**Minimum optical phonon frequency, mean nearest-neighbour distance and band gap of crystals that contain fluorine**

For 11 crystals that contain fluorine, the minimum optical phonon frequency, mean nearest-neighbour distance and band gap were calculated with rVV10. The program used was the unnamed code. The table below shows the results. Only the mean atomic mass does not come from the calculations. It is computed from the formula.

\begin{tabular}{lrrrrr}
\hline
crystal & structure & min. optical phonon at Γ (cm⁻¹) & mean nearest-neighbour distance (Å) & band gap (eV) & mean atomic mass (u) \\
\hline
PH20C20S12O4F6 & P-1 & 36.00 & 1.3382 & 0.0 & 13.56 \\
H3CF & P2\_1/c & 36.34 & 1.1621 & 6.7 & 6.81 \\
CuH12C4N20F2 & P4nc & 46.30 & 1.2194 & 0.9 & 11.33 \\
H2SeC10O2F4 & P-1 & 45.04 & 1.3313 & 2.5 & 16.27 \\
Ge4NClF4 & Cm & 11.15 & 1.9966 & 2.5 & 41.60 \\
SnBr2F2 & Cmmm & 50.10 & 2.2732 & 0.9 & 63.30 \\
Sn4NClF4 & Cm & 22.01 & 2.1966 & 1.7 & 60.03 \\
H3C8NOF2 & P2\_1/c & 42.98 & 1.2337 & 0.9 & 11.14 \\
C4S3F4 & P-1 & 36.27 & 1.5135 & 1.8 & 20.02 \\
H7C14N2F & P-1 & 48.35 & 1.1924 & 0.2 & 9.26 \\
SnF4 & C2/c & 107.45 & 2.0803 & 2.7 & 38.94 \\
\hline
\end{tabular}

SnBr2F2 has the largest mean nearest-neighbour distance, 2.2732 Å. H3CF has the smallest, 1.1621 Å. The mean nearest-neighbour distance and the mean atomic mass tend to rise together: a larger mean nearest-neighbour distance usually goes with a higher mean atomic mass. PH20C20S12O4F6 and H2SeC10O2F4 do not follow this tendency. PH20C20S12O4F6 has the larger mean nearest-neighbour distance (1.3382 Å against 1.3313 Å), but its mean atomic mass is lower (13.56 u against 16.27 u).